We calculated the band gaps of 11 crystals that contain antimony with PBE0, running VASP, and the values are set out in the table below. The atomic positions and cells had been relaxed with PBEsol before the present calculations were made. Unlike the other columns, the mean atomic mass was not calculated but taken from the chemical formula.

\begin{tabular}{lrrr}
\hline
crystal & structure & mean atomic mass (u) & band gap (eV) \\
\hline
Na3Sb & P6\_3/mmc & 48 & 1.725 \\
Al6Sb2AsP3 & C2 & 48 & 2.273 \\
TaSbO5 & Pm & 55 & 3.601 \\
Al10Sb5As2P3 & Pm & 56 & 2.019 \\
Al4SbAs3 & P3m1 & 57 & 2.072 \\
AlGa7Sb2P6 & Pm & 59 & 1.571 \\
SrCa2SbN & P4/mmm & 61 & 1.644 \\
Al2Ga4SbAs5 & P3m1 & 69 & 1.234 \\
CoSbS & P2\_13 & 71 & 2.013 \\
Ga2SbAs & P-4m2 & 84 & 1.329 \\
Ga3InSb4 & P-4m2 & 101 & 1.388 \\
\hline
\end{tabular}

As a tendency, the mean atomic mass decreased across the table as the band gap increased. This did not hold for Al4SbAs3 and Na3Sb. The band gap of Al4SbAs3 was larger (2.072 eV against 1.725 eV), while its mean atomic mass was higher (57 u against 48 u). Crystals that contain gallium, of which there were 4, had a mean band gap of 1.381 eV, compared with 2.192 eV for all others.